Indium vacancies, calculated maximum atomic spin moment and maximum gap near the Fermi level

We calculated maximum atomic spin moment and maximum gap near the Fermi level for 6 indium vacancies with PBE, using Quantum ESPRESSO. The table gives the results.

```
crystal   crystal structure                                      defect  max. spin moment of an atom (μB)  max. gap near the Fermi level (eV)
AlInO3             P6_3/mmc                In vacancy, cell of 29 atoms                              0.28                               2.144
GaInO3                  R-3                In vacancy, cell of 39 atoms                              0.45                               1.490
Y2InN3                 Immm                In vacancy, cell of 29 atoms                              0.29                               1.159
In2O3                  Ia-3  In vacancy (site 2 of 2), cell of 39 atoms                              0.30                               1.020
ZnIn2O4              spinel                In vacancy, cell of 27 atoms                              0.40                               0.876
YAl2InN4               P3m1                In vacancy, cell of 31 atoms                              0.50                               0.316
```

- Crystals with a larger maximum atomic spin moment mostly have a smaller maximum gap near the Fermi level.
- One exception is the In vacancy in GaInO3 compared with the In vacancy in In2O3: its maximum atomic spin moment is larger (0.45 μB against 0.30 μB), but its maximum gap near the Fermi level is larger (1.490 eV against 1.020 eV).
- The maximum atomic spin moment is largest for the In vacancy in YAl2InN4, at 0.50 μB, and smallest for the In vacancy in AlInO3, at 0.28 μB.